The mean nearest-neighbour distance, work function and surface energy of films with (010) faces that contain phosphorus

The table below listed the mean nearest-neighbour distance, work function and surface energy of 11 films with (010) faces that contain phosphorus, all calculated with PBE in GPAW 26.7.0.

| crystal | crystal structure | film | mean nearest-neighbour distance (Å) | work function (eV) | surface energy (J/m²) |
|---|---|---|---|---|---|
| TaNbAsP(010) | Pc | 4.8 Å | 2.53 | 4.6 | 1.7 |
| Nb2AsP(010) | Imm2 | 5.1 Å | 2.52 | 4.4 | 2.5 |
| HfMoP2(010) | Imm2 | 6.8 Å | 2.51 | 4.6 | 2.0 |
| TaNbP2(010) | Cm | 8.4 Å | 2.47 | 4.7 | 2.7 |
| TaNb5P6(010) | Imm2 | 5.0 Å | 2.46 | 4.5 | 2.7 |
| BaPSe3(010) | P2_1/c | 16.3 Å | 2.44 | 4.3 | 0.4 |
| ZrHfNiP(010) | P2_1/m | 3.6 Å | 2.43 | 3.6 | 2.1 |
| Mo2AsP(010) | Pmc2_1 | 6.4 Å | 2.39 | 3.4 | 2.2 |
| WP2(010) | Cmc2_1 | 11.2 Å | 2.29 | 4.9 | 1.4 |
| CoWP(010) | Pnma | 5.6 Å | 2.28 | 4.9 | 2.4 |
| MnCoP(010) | Pnma | 3.4 Å | 2.28 | 4.5 | 2.1 |

The mean nearest-neighbour distance did not follow the surface energy in any clear way here.